**Data for crystals that contain nitrogen: density of states near the Fermi level and Fermi velocity**

The table below lists the density of states near the Fermi level and Fermi velocity of 13 crystals that contain nitrogen, as I calculated them with PBEsol in VASP 6.6.1. I had relaxed the crystal structures with PBE before these calculations.

```
crystal,structure,DOS within 0.2 eV of the Fermi level (states/eV per atom),mean Fermi velocity (×10⁵ m/s)
CdSnN2,R3m,0.18,1.94
TiWN2,P3m1,0.24,2.58
HfWN2,P-6m2,0.17,2.62
TiWN2,P-3m1,0.22,4.13
HfMoN2,P-6m2,0.44,4.52
HfNbN2,P-6m2,0.35,4.55
Sr2N,R-3m,0.33,4.59
HfTiN2,P-6m2,0.49,5.00
TaWN2,P-6m2,0.41,5.64
WMoN2,Imm2,0.53,5.86
TaWN2,P-3m1,0.40,6.04
MoN,WC type,0.55,6.21
HfN,NiAs type,0.27,6.53
```

No crystal here has a density of states near the Fermi level above that of MoN (0.55 states/eV per atom) or below that of HfWN2 (0.17 states/eV per atom). In most pairs of crystals, the one with the higher density of states near the Fermi level also has the higher Fermi velocity. One deviation concerns HfMoN2 and HfN: with 0.44 states/eV per atom against 0.27 states/eV per atom, HfMoN2 has the higher density of states near the Fermi level, yet its Fermi velocity, 4.52 ×10⁵ m/s, is lower than the 6.53 ×10⁵ m/s of HfN. I split the table into the 3 crystals that contain molybdenum and the others. The mean density of states near the Fermi level is 0.51 states/eV per atom for the first group and 0.31 states/eV per atom for the second.